Crystals of space group R3 that contain phosphorus: formation energy and band gap

The formation energy and band gap of 9 crystals of space group R3 that contain phosphorus fill the table below. None of these numbers is measured. CP2K 2026.2 computes them all with PBE.

\begin{tabular}{lrr}
\hline
crystal & formation energy (eV/atom) & band gap (eV) \\
\hline
Cr2BiPO6 & -1.56 & 0.5 \\
KNaP2O6 & -1.84 & 4.4 \\
In8As7P & -0.14 & 0.0 \\
Al6SbAs4P & -0.43 & 1.4 \\
Li2NbPO6 & -2.21 & 3.2 \\
TaWMoP3 & -0.69 & 0.0 \\
AlGa7As6P2 & -0.25 & 0.0 \\
Pt4Bi5P3 & -0.25 & 0.0 \\
Li2TaPO6 & -2.36 & 3.4 \\
\hline
\end{tabular}

Among the crystals, 4 contain oxygen. Their mean band gap is 2.9 eV, against 0.3 eV for all the others. Sort the crystals by band gap, and their formation energies mostly run the other way. Compare KNaP2O6 with Li2NbPO6. The band gap is larger for KNaP2O6, 4.4 eV against 3.2 eV, and still the formation energy of KNaP2O6 is higher: −1.84 eV/atom against −2.21 eV/atom. PBE tends to give band gaps that are smaller than the measured values.